The table lists the calculated ionisation energy, band gap and electron affinity of 9 sheets that contain selenium. All values were obtained with r2SCAN in VASP. Prior to these calculations, all structures had been relaxed with PBE+D3(BJ).

| crystal | form | ionisation energy (eV) | band gap (eV) | electron affinity (eV) |
|---|---|---|---|---|
| Ga2SeS | 2 layers | 5.850 | 2.179 | 3.67 |
| WMoSe2S2 | single layer | 5.656 | 1.798 | 3.86 |
| MoSe2 | turned 180°, Se over a hollow | 5.266 | 1.309 | 3.96 |
| Ga4Te2SeS | single layer | 5.771 | 1.779 | 3.99 |
| Sb4Te5Se | 2 layers | 4.788 | 0.520 | 4.27 |
| Bi2Sb4Te6Se3 | 2 layers | 4.969 | 0.625 | 4.34 |
| InSe | turned 180°, Se over In | 5.943 | 1.472 | 4.47 |
| Bi2TeSe2 | 2 layers | 5.714 | 0.988 | 4.73 |
| Zr2Hf2Se3S5 | single layer | 6.190 | 0.934 | 5.26 |

With 2.179 eV, Ga2SeS has the largest band gap of all crystals in the table, whereas the band gap of Sb4Te5Se is smallest, at 0.520 eV. The electron affinities and band gaps in the table are broadly anticorrelated: crystals with a larger electron affinity mostly show a smaller band gap.

This trend is not followed by Bi2TeSe2 and Sb4Te5Se. For Bi2TeSe2, the electron affinity is 4.73 eV and the band gap is 0.988 eV, while for Sb4Te5Se they are 4.27 eV and 0.520 eV. Thus the electron affinity of Bi2TeSe2 is larger, but its band gap is larger. When the crystals are divided according to whether they contain sulfur, the mean band gap is 1.672 eV for the 4 that do and 0.983 eV for those that do not.